### Table of electron affinity and band gap for films with (010) faces

Below are calculated electron affinity and band gap for 7 films with (010) faces. Method: PBE, program: GPAW 26.7.0. The crystal structures were relaxed with PBEsol beforehand.

```
crystal          crystal structure                     film  electron affinity (eV)  band gap (eV)
Nb2O5(010)                    Pmmn                   19.3 Å                     4.6            1.1
SrF2(010)                     Pnma                    5.7 Å                     1.3            6.1
Ru2Te3Se(010)                    –  13 Å, Se at the surface                     4.6            0.3
ZnCd3HgTe5(010)                 Cm                    4.5 Å                     3.1            2.1
Si5Sn(010)                    Imm2          5.9 Å, H-capped                     3.2            1.1
Ga2AsN(010)                     Cm                   16.0 Å                     4.0            1.1
Al2GaP3(010)                  Imm2                   11.6 Å                     4.2            1.3
```

On the whole, electron affinity goes down as band gap goes up: where the band gap is larger, the electron affinity tends to be smaller. This does not hold for Al2GaP3(010) and Si5Sn(010), though: the band gap of Al2GaP3(010) is larger (1.3 eV compared with 1.1 eV), yet its electron affinity is larger than that of Si5Sn(010) (4.2 eV compared with 3.2 eV).